### Table of mean nearest-neighbour distance and surface energy for films that contain silicon

I calculated the mean nearest-neighbour distance and surface energy of 13 films that contain silicon with PBEsol, using GPAW, and the values are collected in the table below.

| crystal | crystal structure | film | mean nearest-neighbour distance (Å) | surface energy (J/m²) |
|---|---|---|---|---|
| VW2Si6(110) | Immm | 8.8 Å | 2.53 | 2.51 |
| Si2GeN4(010) | P2_1/m | 5.9 Å | 1.70 | 2.50 |
| Si2Sn(110) | I4/mmm | 4.7 Å | 2.61 | 0.56 |
| ZrHfSi2(100) | Pmn2_1 | 5.6 Å | 2.53 | 2.05 |
| Zr2Si(101) | I4/mcm | 8.2 Å | 2.71 | 2.21 |
| CsRbSiI5Br(010) | Imm2 | 11.9 Å | 2.86 | 0.09 |
| VMo2Si5Ge(010) | Cm | 9.0 Å | 2.54 | 2.27 |
| MnCoSi(010) | Pnma | 5.4 Å | 2.30 | 2.73 |
| YAlSi(100) | Cmcm | 4.0 Å | 2.65 | 1.42 |
| HfTiSi2(010) | Pmc2_1 | 15.3 Å | 2.51 | 2.61 |
| SiC(10-10) | NiAs type | 12.4 Å | 2.00 | 3.29 |
| Hf3Si2(100) | P4/mbm | 10.5 Å | 2.60 | 2.60 |
| CoNiSi3Ge(11-20) | R3m | 5.7 Å | 2.32 | 1.62 |

I see a general trend: a higher surface energy usually comes with a smaller mean nearest-neighbour distance. An exception I noticed is Hf3Si2(100): its surface energy of 2.60 J/m² is above the 1.62 J/m² of CoNiSi3Ge(11-20), but its mean nearest-neighbour distance, 2.60 Å, is larger than the 2.32 Å I get for CoNiSi3Ge(11-20).